The table below lists the electron affinity and minimum direct gap of 14 films that contain antimony, all calculated with HSE06 in VASP 6.6.1. The crystal structures used here had been relaxed beforehand with PBEsol.

\begin{tabular}{lrrrr}
\hline
crystal & crystal structure & film & electron affinity (eV) & minimum direct gap (eV) \\
\hline
Zn7Al7Sb2P5S7(11-20) & – & 13 Å, Sb at the surface & 3.7 & 2.42 \\
Al2GaSbAs2(11-20) & P3m1 & 4.1 Å & 3.4 & 2.45 \\
Na6BiSb(11-20) & P-6m2 & 13.4 Å & 3.3 & 0.47 \\
Ti2Rh2SbAs(110) & – & 8 Å, Sb at the surface & 4.0 & 0.43 \\
LuNiSb(110) & half-Heusler & 4.4 Å & 3.0 & 0.63 \\
B2SbAs(11-20) & R3m & 8.9 Å & 4.3 & 1.28 \\
Ga3SbAs2(11-20) & P3m1 & 6.2 Å & 4.6 & 1.00 \\
In3Sb2As(100) & I-4m2 & 6.8 Å & 4.3 & 1.19 \\
KSbO2(001) & C2/c & 9.2 Å & 2.2 & 3.03 \\
Ga3Sb2As(100) & Imm2 & 8.4 Å & 3.7 & 1.52 \\
AlGa2Sb2As(100) & Imm2 & 8.5 Å & 3.9 & 1.22 \\
AlGa2SbAs2(100) & Imm2 & 8.3 Å & 3.8 & 1.50 \\
CaAgSb(010) & Pnma & 6.8 Å & 3.5 & 0.87 \\
Sb4Te3Se3(110) & P-1 & 14.0 Å & 4.4 & 0.77 \\
\hline
\end{tabular}

The electron affinity is largest for Ga3SbAs2(11-20), at 4.6 eV, and smallest for KSbO2(001), at 2.2 eV. Within this set, knowing the electron affinity of a crystal says little about its minimum direct gap. Taken separately, the 8 crystals that contain arsenic average 4.0 eV in electron affinity, and the rest average 3.4 eV.